How point defects in crystals that contain chlorine compare in change in volume per atom and maximum atomic spin moment

The table below lists the change in volume per atom and maximum atomic spin moment of 15 point defects in crystals that contain chlorine, all calculated with PBEsol in the unnamed plane-wave code.

\begin{tabular}{lrrrr}
\hline
crystal & crystal structure & defect & change in volume (\%) & max. spin moment of an atom (μB) \\
\hline
K2BrClO6 & R3m & Se-doped, cell of 40 atoms & -0.32 & 0.16 \\
Sr3Fe2Cl2O5 & I4/mmm & 12.5\% Te & 2.43 & 2.88 \\
CdHClO & P6\_3mc & N-doped, cell of 32 atoms & 0.30 & 0.16 \\
Cs6Cl4O & R-3c & S-doped, cell of 44 atoms & -0.32 & 0.22 \\
Ag5PS4Cl2 & Amm2 & Br-doped, cell of 36 atoms & 1.72 & 0.16 \\
CsNiCl3 & P6\_3/mmc & 25\% Cu & 0.92 & 1.45 \\
Rb3Cr2Cl9 & P6\_3/mmc & W-doped, cell of 28 atoms & 0.14 & 2.55 \\
Cd2H2BrClO2 & P3m1 & 11.1\% S & -0.27 & 0.40 \\
BaSrIClF2 & Pm & 25\% Te & 3.22 & 0.52 \\
LiCl & rock salt & Mg-doped, cell of 54 atoms & 2.53 & 0.29 \\
Li4FeCuCl8 & C2/m & 12.5\% Se & 1.15 & 2.87 \\
Li6BrClO2 & P4/mmm & Ni-doped, cell of 30 atoms & 0.14 & 0.71 \\
PbClF & Pmmn & O-doped, −2\% biaxial strain in the (100) plane, cell of 24 atoms & -0.43 & 0.34 \\
Th2BrN2Cl & P2\_1/m & Te-doped, cell of 24 atoms & 1.42 & 0.28 \\
Sr2CrClO4 & Pbcm & Br-doped, cell of 32 atoms & 0.05 & 0.70 \\
\hline
\end{tabular}

Knowing the change in volume per atom of a crystal here says little about its maximum atomic spin moment. At the top stands BaSrIClF2 with 25% Te, whose change in volume per atom of 3.22 % is the largest in the table. At the other end lies O-doped PbClF, at -0.43 %.